# Calculated Poisson's ratio, Debye temperature and minimum optical phonon frequency of crystals that contain rubidium

Below are 7 crystals that contain rubidium with their Poisson's ratio, Debye temperature and minimum optical phonon frequency. The values come from calculations with PET-OMat-S+D3(BJ), run in UPET.

| crystal | structure | Poisson's ratio | elastic Debye temperature (K) | min. optical phonon at Γ (cm⁻¹) |
|---|---|---|---|---|
| RbKLa2Se4 | C2/m | 0.256 | 217 | 65.8 |
| RbCdP | P4/nmm | 0.255 | 210 | 73.1 |
| RbKLa2S4 | C2/m | 0.255 | 267 | 71.3 |
| RbMgSb | P4/nmm | 0.258 | 192 | 63.0 |
| Rb4CdAsP | R3m | 0.310 | 135 | 30.8 |
| CsRbPb2I6 | Pmn2_1 | 0.295 | 107 | 17.6 |
| CsRbPb2Cl6 | Pmn2_1 | 0.302 | 142 | 20.5 |

RbCdP has the highest minimum optical phonon frequency in the table, 73.1 cm⁻¹. CsRbPb2I6 has the lowest minimum optical phonon frequency, 17.6 cm⁻¹. Where the minimum optical phonon frequency is higher, the Debye temperature is mostly higher as well. Compare RbCdP and RbKLa2Se4. The minimum optical phonon frequency is higher for RbCdP (73.1 cm⁻¹) than for RbKLa2Se4 (65.8 cm⁻¹). The Debye temperature is lower for RbCdP (210 K) than for RbKLa2Se4 (217 K).